The 7 point defects in crystals that contain lanthanum in the following table were each treated with PBE in Quantum ESPRESSO 7.5, and the table shows the calculated outward shift of the neighbours, maximum shift of a host atom and density of states near the Fermi level.

```
crystal  crystal structure                                      defect  mean outward shift of neighbours (Å)  max. shift of a host atom (Å)  DOS within 0.4 eV of the Fermi level (states/eV per atom)
KLaAl8                C2/m  Al vacancy (site 3 of 4), cell of 29 atoms                                 -0.17                            0.3                                                      0.345
LaAu2                 Imma                La vacancy, cell of 23 atoms                                  0.01                            0.2                                                      0.666
LaFeSi              P4/nmm                Si vacancy, cell of 23 atoms                                 -0.02                            0.1                                                      1.080
La4BiSb               I4mm                Bi vacancy, cell of 29 atoms                                  0.00                            0.1                                                      1.352
LaNi2P2             I4/mmm                La vacancy, cell of 24 atoms                                 -0.02                            0.0                                                      0.577
LaIn3           Cu3Au type         In-on-La antisite, cell of 32 atoms                                 -0.04                            0.0                                                      0.545
LaSe             rock salt                La vacancy, cell of 31 atoms                                 -0.02                            0.0                                                      0.552
```

The highest density of states near the Fermi level here is that of the Bi vacancy in La4BiSb, 1.352 states/eV per atom, and the lowest is found for the Al vacancy in KLaAl8, 0.345 states/eV per atom. If the crystals are compared in pairs, the one with the higher density of states near the Fermi level usually also has the larger outward shift of the neighbours. The Si vacancy in LaFeSi and the La vacancy in LaAu2 go against this tendency. The density of states near the Fermi level is higher for the Si vacancy in LaFeSi (1.080 states/eV per atom) than for the La vacancy in LaAu2 (0.666 states/eV per atom), whereas the outward shift of the neighbours of the Si vacancy in LaFeSi, -0.02 Å, is smaller than that of the La vacancy in LaAu2, 0.01 Å.